**Table of mean nearest-neighbour distance and surface energy for films with (11-20) faces that contain germanium**

Below are the mean nearest-neighbour distance and surface energy of 19 films with (11-20) faces that contain germanium. All values were calculated with MACE-MPA-0 using MACE.

```
crystal             crystal structure   film  mean nearest-neighbour distance (Å)  surface energy (J/m²)
Ge3Sn2Te4Se(11-20)                R3m  8.5 Å                                2.796                  0.201
Ge3C(11-20)                     P-6m2  5.4 Å                                2.099                  0.373
BeGeAsP(11-20)                    R3m  9.5 Å                                2.230                  0.634
Si3GeSn2C4(11-20)                 R3m  3.4 Å                                1.932                  0.918
Ni2Ge(11-20)                 P6_3/mmc  7.9 Å                                2.385                  1.320
GePb3C2(11-20)                   P3m1  5.9 Å                                2.167                 -0.256
BeGeAs2(11-20)                    R3m  7.6 Å                                2.308                  0.615
Si2Ge2SnC(11-20)                 P3m1  3.8 Å                                2.127                  0.798
TaSi3Ge2C2(11-20)                P3m1  6.7 Å                                2.024                  0.921
InAgGe2O6(11-20)                  R-3  7.8 Å                                1.887                  0.438
Si3GeSnC3(11-20)                  R3m  6.7 Å                                1.966                  1.041
LaAl2Ge2(11-20)                 P-3m1  6.5 Å                                2.657                  0.822
Si2GeC(11-20)                     R3m  5.0 Å                                2.011                  0.863
VGe2(11-20)                    P6_222  8.7 Å                                2.556                  1.271
Co3Ge2(11-20)                   P-6m2  7.7 Å                                2.354                  1.450
Si5Ge4C(11-20)                    R3m  5.6 Å                                2.245                  0.727
Ga2GeTe(11-20)                    R3m  4.2 Å                                2.502                  0.405
MgGeO3(11-20)                     R-3  9.8 Å                                1.899                  1.298
EuGe2(11-20)                   P6/mmm  4.4 Å                                2.825                  0.659
```

We see no clear relation between the surface energy and the mean nearest-neighbour distance in this table. Ni2Ge(11-20) and MgGeO3(11-20) have almost the same surface energy (1.320 J/m² and 1.298 J/m²), but their mean nearest-neighbour distance differs clearly, 2.385 Å against 1.899 Å. The mean nearest-neighbour distance is largest for EuGe2(11-20) and smallest for InAgGe2O6(11-20), with values of 2.825 Å and 1.887 Å.